The table below lists the substitution energy, maximum gap near the Fermi level and distance to the site's neighbours of 8 indium-doped crystals, all of which were calculated with PBEsol in the unnamed code.

| crystal | crystal structure | defect | substitution energy (eV) | max. gap near the Fermi level (eV) | mean distance to neighbours (Å) |
|---|---|---|---|---|---|
| GeSe2 | I-42d | In-doped, cell of 48 atoms | 0.337 | 1.23 | 2.585 |
| GaAs | zinc blende | In-doped, cell of 54 atoms | 0.405 | 0.36 | 2.581 |
| Cs2TeCl6 | Fm-3m | In-doped, cell of 36 atoms | −0.823 | 2.62 | 2.528 |
| Cu2SiS3 | Cc | In-doped, cell of 36 atoms | 0.543 | 1.05 | 2.452 |
| Mg3Zn2O5 | I4/mmm | In-doped, cell of 50 atoms | 4.541 | 1.73 | 2.183 |
| ZnSiN2 | I-42d | In-doped, cell of 32 atoms | 2.830 | 2.79 | 2.149 |
| ZnGeO3 | Pnma | In-doped, cell of 40 atoms | 2.515 | 1.65 | 2.111 |
| SiGeSn2O8 | Imm2 | In-doped, cell of 48 atoms | 2.281 | 1.71 | 2.101 |

The distance to the site's neighbours and the substitution energy broadly move in opposite directions, so that crystals whose distance to the site's neighbours is larger usually have a lower substitution energy. An exception to the trend appears when In-doped Mg3Zn2O5 is compared with In-doped SiGeSn2O8. The distance to the site's neighbours of In-doped Mg3Zn2O5, 2.183 Å, is larger than that of In-doped SiGeSn2O8, 2.101 Å, and still its substitution energy is higher, 4.541 eV against 2.281 eV.

Within the table, In-doped GeSe2 has the largest distance to the site's neighbours, at 2.585 Å, while In-doped SiGeSn2O8 has the smallest, at 2.101 Å. The mean distance to the site's neighbours amounts to 2.132 Å among the 3 crystals that contain oxygen and to 2.459 Å among the remaining ones.